Computed elastic constant C11 and longitudinal speed of sound of crystals that contain oxygen

The table lists 13 crystals that contain oxygen with their elastic constant C11 and longitudinal speed of sound. We calculated these values with rigid-ion Morse, using LAMMPS.

\begin{tabular}{lrr}
\hline
crystal & C11 (GPa) & longitudinal speed of sound (km/s) \\
\hline
MnZnO2 (P3m1) & 156 & 5.45 \\
Sr2ZrSnO6 (P4mm) & 349 & 7.22 \\
SiSn3O8 (R-3) & 449 & 7.59 \\
Ca2TiSnO6 (P4/mmm) & 302 & 8.00 \\
CaZn2O3 (I-4m2) & 170 & 5.45 \\
CaO (rock salt) & 269 & 7.80 \\
Mg3ZnGe2O8 (P-3m1) & 134 & 6.01 \\
CaZn5O6 (P31m) & 183 & 5.83 \\
Mn2NiO3 (P-3m1) & 259 & 6.71 \\
BaO (NiAs type) & 78 & 3.88 \\
Sr3TiSnO7 (I4mm) & 226 & 6.35 \\
SrTiO3 (P4/mbm) & 255 & 7.68 \\
SrCaZr2O6 (P4/mmm) & 415 & 8.15 \\
\hline
\end{tabular}

A higher elastic constant C11 usually goes with a higher longitudinal speed of sound in this set. Compare SiSn3O8 with Ca2TiSnO6. The elastic constant C11 is higher for SiSn3O8 (449 GPa against 302 GPa). The longitudinal speed of sound is lower for SiSn3O8 (7.59 km/s against 8.00 km/s).